For 12 crystals of three elements I ran PBEsol calculations in Quantum ESPRESSO. The table gives the resulting densities. The mean atomic mass follows from the formula alone.

| crystal | structure | mean atomic mass (u) | density (g/cm³) |
|---|---|---|---|
| VCrO4 | Cmcm | 28 | 4.06 |
| K5Br2Cl3 | R-3m | 46 | 2.40 |
| ZnFeO2 | P-6m2 | 38 | 5.61 |
| RbAgBr2 | P4/mmm | 88 | 4.77 |
| AlCuPt | Imma | 95 | 11.94 |
| ScGaN2 | Imma | 36 | 5.72 |
| Cd3SeS2 | P2/m | 80 | 6.44 |
| TaNbO5 | C2/m | 51 | 6.09 |
| GeSnC | P3m1 | 68 | 5.55 |
| MgCdS2 | P-4m2 | 50 | 3.53 |
| SrAg2As2 | P4/nmm | 91 | 6.99 |
| Pd3PtAs8 | R-3 | 93 | 8.59 |

The mean atomic mass and the density tend to rise together in this table. RbAgBr2 and ScGaN2 go against this. RbAgBr2 has the higher mean atomic mass (88 u against 36 u), yet its density is lower: 4.77 g/cm³ against 5.72 g/cm³. More room per atom explains the result. RbAgBr2 has heavier atoms than ScGaN2, but a volume per atom of 30.735 Å³ against 10.354 Å³ makes it the less dense of the two. The tendency fails likewise for K5Br2Cl3 and VCrO4. Of the two, K5Br2Cl3 has the higher mean atomic mass (46 u versus 28 u), but its density is lower, at 2.40 g/cm³ versus 4.06 g/cm³. For K5Br2Cl3 the volume per atom is 31.912 Å³, for VCrO4 only 11.370 Å³. This outweighs the heavier atoms of K5Br2Cl3, so K5Br2Cl3 ends up less dense, as density is mean atomic mass over volume per atom. The density ranges from 2.40 g/cm³ for K5Br2Cl3 to 11.94 g/cm³ for AlCuPt.